# Calculated volume per atom and net spin moment per atom for crystals that contain tungsten

For 11 crystals that contain tungsten the calculated volume per atom and net spin moment per atom are given below. The calculations used PBE and were run in VASP. Unlike the other columns, the mean atomic mass is taken from the formula rather than calculated.

<table>
<tr><th>crystal</th><th>structure</th><th>volume per atom (Å³)</th><th>mean atomic mass (u)</th><th>net moment per atom (μB)</th></tr>
<tr><td>Hf9Fe3WP</td><td>P6_3/mmc</td><td>18.5</td><td>142.1</td><td>0.0</td></tr>
<tr><td>CoWB</td><td>Pnma</td><td>10.3</td><td>84.5</td><td>0.0</td></tr>
<tr><td>VWGe4</td><td>F222</td><td>15.4</td><td>87.6</td><td>0.1</td></tr>
<tr><td>Co6W2P3</td><td>Pmmn</td><td>11.5</td><td>74.0</td><td>0.2</td></tr>
<tr><td>Ni2WSb</td><td>Heusler</td><td>14.5</td><td>105.7</td><td>0.3</td></tr>
<tr><td>TiCo4W</td><td>F-43m</td><td>12.1</td><td>77.9</td><td>0.3</td></tr>
<tr><td>MnW</td><td>R-3m</td><td>14.2</td><td>119.4</td><td>0.8</td></tr>
<tr><td>CrWO2</td><td>P-6</td><td>11.1</td><td>67.0</td><td>0.8</td></tr>
<tr><td>Mn3Co4WP4</td><td>Pm</td><td>11.6</td><td>59.0</td><td>0.8</td></tr>
<tr><td>VFe21WC6</td><td>F-43m</td><td>9.9</td><td>51.0</td><td>1.2</td></tr>
<tr><td>YFe6Co5W</td><td>Imm2</td><td>12.7</td><td>69.4</td><td>1.4</td></tr>
</table>

Broadly, a larger volume per atom comes with a higher mean atomic mass in this table, although the pattern is not strict. The tendency does not hold for Mn3Co4WP4 and CoWB. Although Mn3Co4WP4 has the larger volume per atom, 11.6 Å³ compared with 10.3 Å³, its mean atomic mass of 59.0 u is lower than the 84.5 u of CoWB. Of all entries, Hf9Fe3WP shows the largest volume per atom (18.5 Å³) and VFe21WC6 the smallest (9.9 Å³).